**Comparing maximum zone-centre phonon frequency without LO shift, minimum optical phonon frequency and band gap across crystals of space group Pmm2 that contain tin**

For 8 crystals of space group Pmm2 that contain tin, we worked out the maximum zone-centre phonon frequency without LO shift, minimum optical phonon frequency and band gap. The method was LDA, and the program was CP2K 2026.2. The table shows the values.

| crystal | max. phonon at Γ, no LO shift (cm⁻¹) | min. optical phonon at Γ (cm⁻¹) | band gap (eV) |
|---|---|---|---|
| SnPbSeS | 137 | 32.3 | 0.0 |
| GeSnTeSe | 164 | 29.5 | 0.0 |
| Cu3Ag3Sn2 | 193 | 57.6 | 0.0 |
| Si2GeSn | 459 | 82.4 | 0.2 |
| Si7Sn | 507 | 82.4 | 0.3 |
| ZnSn3O4 | 562 | 65.1 | 0.4 |
| GeSn2C | 611 | 87.0 | 0.0 |
| TiSnPb2O6 | 719 | −26.4 | 2.1 |

Crystals with a larger band gap mostly have a higher maximum zone-centre phonon frequency without LO shift as well. This is a trend, not a strict rule. An exception is Si2GeSn. Its band gap is larger than that of GeSn2C, at 0.2 eV against 0.0 eV. Its maximum zone-centre phonon frequency without LO shift is lower, though, at 459 cm⁻¹ against 611 cm⁻¹.

We write imaginary phonon frequencies as negative numbers in the table. Such a frequency means that the structure is not stable in this form.